### Mean nearest-neighbour distance and density of crystals that contain aluminium: calculated values

I ran PBEsol calculations in Quantum ESPRESSO for 14 crystals that contain aluminium, and the table gives their mean nearest-neighbour distance and density. The mean atomic mass is fixed by the formula of each crystal, so it is not an output of the calculations.

```
crystal             mean nearest-neighbour distance (Å)  density (g/cm³)  mean atomic mass (u)
ScAlN2 (P-6m2)                                     2.03              3.6                  25.0
AlP (R-3m)                                         2.30              2.3                  29.0
Ti4AlN3 (P6_3/mmc)                                 2.16              4.9                  32.6
Y2AlGaO6 (R3)                                      1.96              5.8                  37.1
Y3AlN4 (I4/mmm)                                    2.20              5.4                  43.7
Al2GaIn3N6 (Cm)                                    1.96              5.9                  46.0
Al5SbAs2P2 (I-4m2)                                 2.44              3.4                  46.8
Al8Cu3Pt (C222)                                    2.53              5.6                  50.1
CaAlSbS (R3m)                                      2.50              3.1                  55.2
AlGa4As4N (I-4m2)                                  2.33              5.1                  62.0
AlPb2PS6 (Fm-3m)                                   2.47              5.6                  66.5
AlIn3As4 (I-42m)                                   2.53              5.2                  83.9
AlInSbAs (P3m1)                                    2.60              4.9                  84.6
AlIn3Sb4 (Pm)                                      2.74              5.4                 107.3
```

The mean nearest-neighbour distance hardly differs between AlP (2.30 Å) and AlGa4As4N (2.33 Å), while the mean atomic mass does: 29.0 u against 62.0 u. Crystals with a larger mean nearest-neighbour distance mostly have a higher mean atomic mass as well. AlP does not follow this: its mean nearest-neighbour distance is larger than that of Al2GaIn3N6 (2.30 Å against 1.96 Å), yet its mean atomic mass is lower (29.0 u against 46.0 u).